This table holds calculated band gap and maximum atomic spin moment for 9 crystals that contain lithium. The method is SCAN, and the program is VASP 6.6.1. Before these calculations, the structures had been relaxed with PBEsol. The mean atomic mass is read off the formula. It is not an output of the calculations.

| crystal | mean atomic mass (u) | band gap (eV) | max. spin moment of an atom (μB) |
|---|---|---|---|
| Li2NiW2O8 (P-1) | 44 | 2.266 | 1.671 |
| LiGd (CsCl type) | 82 | 0.000 | 7.303 |
| LiFe2AgO6 (R32) | 32 | 0.000 | 1.826 |
| Li2CoSnS4 (I-42m) | 40 | 1.354 | 2.388 |
| NaLiMn3Te4 (Cm) | 78 | 0.361 | 4.431 |
| Li2MnO2 (P-3m1) | 20 | 2.181 | 4.513 |
| LiCrO2 (R-3m) | 23 | 2.297 | 2.835 |
| LiMnCl3 (R-3) | 34 | 3.193 | 4.511 |
| Li2VSeS (Cmm2) | 35 | 0.000 | 2.578 |

Between the band gap and the maximum atomic spin moment there is no clear pattern here. The maximum atomic spin moment ranges from 1.671 μB for Li2NiW2O8 up to 7.303 μB for LiGd. The 4 crystals that contain oxygen have a mean maximum atomic spin moment of 2.711 μB. The others average 4.242 μB.